Calculations with PET-OMat-S in UPET 0.3.1 provided the minimum optical phonon frequency, maximum zone-centre phonon frequency without LO shift and formation energy of 9 crystals of two elements, which are listed in the table below.

```
crystal   structure  min. optical phonon at Γ (cm⁻¹)  max. phonon at Γ, no LO shift (cm⁻¹)  formation energy (eV/atom)
Zr3Sn         Fm-3m                              122                                   176                     -0.2240
Ni2Sn      P6_3/mmc                               34                                   252                     -0.1554
TiAg         P4/nmm                              130                                   268                     -0.0636
RhRu3         P-6m2                              122                                   263                     -0.0047
InBi         P4/nmm                               31                                   129                      0.0190
Co7Pd3         P3m1                               41                                   287                      0.0726
Cd6Mo         Fm-3m                               40                                   175                      0.1308
Nb3Cu    Cu3Au type                              151                                   227                      0.1469
NiAg3          Cmmm                               41                                   210                      0.1729
```

Of all entries, NiAg3 shows the highest formation energy and Zr3Sn the lowest, with values of 0.1729 eV/atom and -0.2240 eV/atom. The formation energy and the maximum zone-centre phonon frequency without LO shift show no clear relation in this table.